## Crystals of four elements: density, volume per atom and band gap

This table holds calculated density, volume per atom and band gap for 7 crystals of four elements. The calculations used revTPSS as implemented in VASP. The mean atomic mass is not a calculated result. It follows from the formula.

<table>
<tr><th>crystal</th><th>structure</th><th>density (g/cm³)</th><th>volume per atom (Å³)</th><th>mean atomic mass (u)</th><th>band gap (eV)</th></tr>
<tr><td>ZrIr2MoSi2</td><td>Pmc2_1</td><td>11.69</td><td>14.86</td><td>105</td><td>0.000</td></tr>
<tr><td>Sr2TaAlO6</td><td>Fm-3m</td><td>6.67</td><td>11.93</td><td>48</td><td>3.650</td></tr>
<tr><td>KScHf2O6</td><td>Amm2</td><td>6.48</td><td>13.77</td><td>54</td><td>3.549</td></tr>
<tr><td>Ca3Ag3As2P</td><td>P-62m</td><td>5.59</td><td>20.60</td><td>69</td><td>0.000</td></tr>
<tr><td>ZrTi2VSi4</td><td>Pmmm</td><td>4.98</td><td>14.61</td><td>44</td><td>0.000</td></tr>
<tr><td>Cs2AgAsBr6</td><td>Fm-3m</td><td>4.68</td><td>32.93</td><td>93</td><td>0.816</td></tr>
<tr><td>RbPbI2Br</td><td>Pmmm</td><td>4.59</td><td>45.30</td><td>125</td><td>2.340</td></tr>
</table>

The highest density belongs to ZrIr2MoSi2, at 11.69 g/cm³. The lowest density belongs to RbPbI2Br, at 4.59 g/cm³. Where the density is higher, the volume per atom is usually smaller.

One case against the trend: for ZrIr2MoSi2 the density is 11.69 g/cm³ and the volume per atom is 14.86 Å³, for KScHf2O6 the density is 6.48 g/cm³ and the volume per atom is 13.77 Å³. The higher density here comes with the larger volume per atom. ZrIr2MoSi2 is the denser of the two although its volume per atom is larger. The reason is the mean atomic mass: 105 u for ZrIr2MoSi2 against 54 u for KScHf2O6.